For 8 crystals of space group P3m1, the band gaps were calculated with r2SCAN0, using VASP 6.6.1, and the results are collected in the following table. These calculations start from structures that had already been relaxed with PBE. Unlike the other quantities, the mean atomic mass is not calculated but derived from the chemical formula.

\begin{tabular}{lrr}
\hline
crystal & band gap (eV) & mean atomic mass (u) \\
\hline
MgZn2O3 & 3.9 & 34 \\
MgZn2S3 & 4.5 & 42 \\
Zn6SeS5 & 3.6 & 53 \\
MgZn2Se3 & 3.5 & 65 \\
MgZn2Te3 & 3.1 & 90 \\
AlGa3Sb4 & 1.5 & 90 \\
Hg6SeS5 & 0.8 & 120 \\
Pb8Te3Se4S & 2.3 & 149 \\
\hline
\end{tabular}

The table shows a broad inverse tendency: where the mean atomic mass is higher, the band gap is usually smaller. MgZn2S3 departs from this trend. Its mean atomic mass is higher than that of MgZn2O3 (42 u against 34 u), yet its band gap is larger (4.5 eV against 3.9 eV). A mean band gap of 3.7 eV is found for the 5 crystals that contain zinc, as against 1.5 eV for the rest of the table.